The table below lists the distance to the site's neighbours and change in volume per atom of 9 point defects in crystals that contain phosphorus, calculated with PBE+D3(BJ) in GPAW.

| crystal | crystal structure | defect | mean distance to neighbours (Å) | change in volume (%) |
|---|---|---|---|---|
| TiPI | P3m1 | Se-doped, cell of 27 atoms | 2.5495 | 1.02 |
| Al2AsP | P-4m2 | S-doped, cell of 32 atoms | 2.4294 | -1.27 |
| In4As3P | Amm2 | 25% Pb | 2.7518 | 5.73 |
| Ga8As7P | Pm | 6.25% Ge | 2.5064 | 0.78 |
| TiPBr | Pmmn | Nb-doped, cell of 24 atoms | 2.5273 | -0.46 |
| AlBPN | P-6m2 | 11.1% Si | 1.7135 | -3.22 |
| VInP2Br2 | P-6m2 | 12.5% Si | 2.4594 | -0.07 |
| BPS4 | I222 | 16.7% Ge | 2.2168 | 0.47 |
| MoPI | P6_3mc | 12.5% Se | 2.5452 | -1.17 |

- Crystals with a larger distance to the site's neighbours mostly have a larger change in volume per atom as well, though not in every case.
- One exception: MoPI with 12.5% Se has the larger distance to the site's neighbours (2.5452 Å against 2.2168 Å for BPS4 with 16.7% Ge), yet its change in volume per atom (-1.17 %) is smaller than that of BPS4 with 16.7% Ge (0.47 %).
- At the top of the distance to the site's neighbours range sits In4As3P with 25% Pb with 2.7518 Å. At the bottom is AlBPN with 11.1% Si with 1.7135 Å.